Density and mean nearest-neighbour distance of crystals of space group P4mm

Here we have calculated the density and mean nearest-neighbour distance for 12 crystals of space group P4mm, using rigid-ion Morse as the method and LAMMPS 22 Jul 2025 as the program, and collected the results in a table. One column needs no calculation at all: the mean atomic mass comes straight from the formula of each crystal.

| crystal | mean atomic mass (u) | density (g/cm³) | mean nearest-neighbour distance (Å) |
|---|---|---|---|
| Ba2ZrTiO6 | 50.97 | 6.1 | 2.181 |
| BaCaSn2O6 | 51.08 | 6.3 | 2.180 |
| BaSrTiSnO6 | 48.75 | 6.2 | 2.151 |
| BaSrZrSnO6 | 53.09 | 6.2 | 2.225 |
| Ca2ZrTiO6 | 31.52 | 4.1 | 2.097 |
| CaSnO3 | 41.36 | 5.3 | 2.144 |
| SrTiO3 | 36.70 | 5.0 | 2.124 |
| SrCaZrSnO6 | 43.36 | 5.2 | 2.195 |
| Sr2ZrSnO6 | 48.12 | 5.7 | 2.214 |
| MgZnO2 | 30.42 | 5.4 | 2.091 |
| SrCaTiSnO6 | 39.03 | 5.2 | 2.113 |
| Ba2SrTi3O9 | 43.32 | 5.7 | 2.143 |

The mean atomic mass and the mean nearest-neighbour distance generally go up together here: where the mean atomic mass is higher, the mean nearest-neighbour distance is usually larger too. An exception can be found in BaCaSn2O6 and Sr2ZrSnO6. With 51.08 u, BaCaSn2O6 has a higher mean atomic mass than Sr2ZrSnO6 with 48.12 u, yet its mean nearest-neighbour distance (2.180 Å) is smaller than the mean nearest-neighbour distance of Sr2ZrSnO6 (2.214 Å). Of all the crystals listed, BaSrZrSnO6 has the largest mean nearest-neighbour distance (2.225 Å) and MgZnO2 the smallest (2.091 Å).